**Values of defect formation energy and maximum atomic spin moment in a set of point defects in crystals that contain silicon**

Below are LDA values of defect formation energy and maximum atomic spin moment for 7 point defects in crystals that contain silicon, all calculated with VASP.

| crystal | crystal structure | defect | defect formation energy (eV) | max. spin moment of an atom (μB) |
|---|---|---|---|---|
| Fe3Si | Fm-3m | Fe-on-Si antisite, cell of 32 atoms | 0.15 | 2.2 |
| MnFeCoSi | F-43m | Mn vacancy, cell of 31 atoms | 0.64 | 2.4 |
| MnCo2Si | Heusler | Mn vacancy, cell of 31 atoms | 0.72 | 2.7 |
| SiGeN2O | Cc | N interstitial, cell of 31 atoms | 3.33 | 0.4 |
| CeIr2Si2 | P4/nmm | Si vacancy (5-fold site), cell of 29 atoms | 4.10 | 0.0 |
| Si9Ge3N16 | P1 | N vacancy (site 8 of 16), cell of 27 atoms | 6.01 | 0.1 |
| Mg2SiGeN4 | P2_1 | Mg vacancy (site 1 of 2), cell of 31 atoms | 6.87 | 0.3 |

The maximum atomic spin moment is largest for the Mn vacancy in MnCo2Si, at 2.7 μB, and smallest for the Si vacancy in CeIr2Si2, at 0.0 μB. Across the table, a higher defect formation energy generally occurs with a smaller maximum atomic spin moment. Exceptions exist. One is the Mn vacancy in MnCo2Si, whose defect formation energy of 0.72 eV is higher than the 0.15 eV of the Fe-on-Si antisite in Fe3Si, while its maximum atomic spin moment of 2.7 μB is larger than the 2.2 μB of the Fe-on-Si antisite in Fe3Si. A mean maximum atomic spin moment of 0.3 μB holds for the 3 crystals that contain germanium, compared with 1.8 μB for the remaining ones.